## Table of elastic constant C11 and mean nearest-neighbour distance, crystals of three elements

We calculated elastic constant C11 and mean nearest-neighbour distance for 9 crystals of three elements. The runs used PBEsol in VASP 6.6.1. Results are in the table.

| crystal | structure | C11 (GPa) | mean nearest-neighbour distance (Å) |
|---|---|---|---|
| GaAlN2 | R3m | 383.0 | 1.905 |
| CuSbN2 | I-42d | 167.5 | 2.044 |
| Hf3C2N | I4/mmm | 534.3 | 2.275 |
| Mg4TeS3 | P3m1 | 74.8 | 2.483 |
| Al3In2As5 | R3m | 115.4 | 2.489 |
| InCu4Au | F-43m | 180.7 | 2.588 |
| Mg2ZnPd | P4/mmm | 98.4 | 2.744 |
| SrMgSe2 | P4/mmm | 93.2 | 2.952 |
| Cs2TeI6 | Fm-3m | 17.3 | 3.193 |

The elastic constant C11 of Hf3C2N is the highest in the set (534.3 GPa). The elastic constant C11 of Cs2TeI6 is the lowest (17.3 GPa). In most cases, a higher elastic constant C11 goes with a smaller mean nearest-neighbour distance.

Compare InCu4Au and Mg4TeS3. Elastic constant C11: 180.7 GPa and 74.8 GPa. Mean nearest-neighbour distance: 2.588 Å and 2.483 Å. So InCu4Au has the higher elastic constant C11 but the larger mean nearest-neighbour distance. Grouped by whether they contain nitrogen: mean elastic constant C11 is 361.6 GPa for the 3 that do and 96.6 GPa for those that do not.